Change in volume per atom, substitution energy and distance to the site's neighbours of point defects in crystals that contain nitrogen

Here we compare 9 point defects in crystals that contain nitrogen by their change in volume per atom, substitution energy and distance to the site's neighbours. All values come from calculations with MACE-MPA-0 in MACE 0.3.16.

| crystal | crystal structure | defect | change in volume (%) | substitution energy (eV) | mean distance to neighbours (Å) |
|---|---|---|---|---|---|
| ScAl3N4 | Cm | Mg-doped, cell of 32 atoms | -0.8 | 1.931 | 2.0473 |
| Y2ScInN4 | R-3m | Sn-doped, cell of 32 atoms | 0.6 | 4.990 | 2.3469 |
| BN | zinc blende | Cd-doped, cell of 54 atoms | 4.8 | 11.272 | 1.9531 |
| MoN | WC type | Cr-doped, cell of 36 atoms | -0.8 | -0.044 | 2.1318 |
| GaAlN2 | Cm | Si-doped, cell of 36 atoms | -1.0 | -1.206 | 1.7894 |
| Zr4C3N | R-3m | S-doped, cell of 32 atoms | 2.4 | 0.963 | 2.5034 |
| Si3Ge3N8 | P-6 | S-doped, cell of 28 atoms | 3.2 | 2.433 | 2.1881 |
| YSc2N3 | Immm | Si-doped, cell of 30 atoms | 3.7 | 5.310 | 2.5558 |
| Ge3N4 | P31c | S-doped, cell of 28 atoms | 3.1 | 1.557 | 2.2731 |

In most cases, a crystal with a larger change in volume per atom also shows a higher substitution energy. S-doped Zr4C3N runs against this tendency: its change in volume per atom is larger than that of Mg-doped ScAl3N4 (2.4 % against -0.8 %), yet its substitution energy is lower (0.963 eV against 1.931 eV). The smallest change in volume per atom belongs to Si-doped GaAlN2 (-1.0 %), the largest change in volume per atom to Cd-doped BN (4.8 %). Neutral defects are considered throughout, and the energies use the pure elements as the reservoir for exchanged atoms.